## Computed lattice parameter a and density for crystals of the Cu3Au type

For 10 crystals of the Cu3Au type, we calculated the lattice parameter a and density. The calculations used PBEsol and were carried out in VASP. The mean atomic mass comes from the formula alone, not from the calculations.

| crystal | a (Å) | density (g/cm³) | mean atomic mass (u) |
|---|---|---|---|
| Ir3W | 3.859 | 22.0 | 190 |
| Pt3Ge | 3.915 | 18.2 | 164 |
| Ni3Sb | 3.681 | 9.9 | 74 |
| Fe3W | 3.570 | 12.8 | 88 |
| AlIn3 | 4.549 | 6.6 | 93 |
| GaPd3 | 3.859 | 11.2 | 97 |
| Mg3Sc | 4.479 | 2.2 | 29 |
| Zn3In | 4.073 | 7.6 | 78 |
| AgMo3 | 3.948 | 10.7 | 99 |
| Pd3Sn | 3.974 | 11.6 | 109 |

As a rule, the lattice parameter a is smaller where the density is higher. Pt3Ge and Ni3Sb go against this tendency. Pt3Ge has the higher density, 18.2 g/cm³ against 9.9 g/cm³. Yet its lattice parameter a is larger, 3.915 Å against 3.681 Å. At the top of the lattice parameter a scale sits AlIn3, with 4.549 Å. At the bottom sits Fe3W, with 3.570 Å.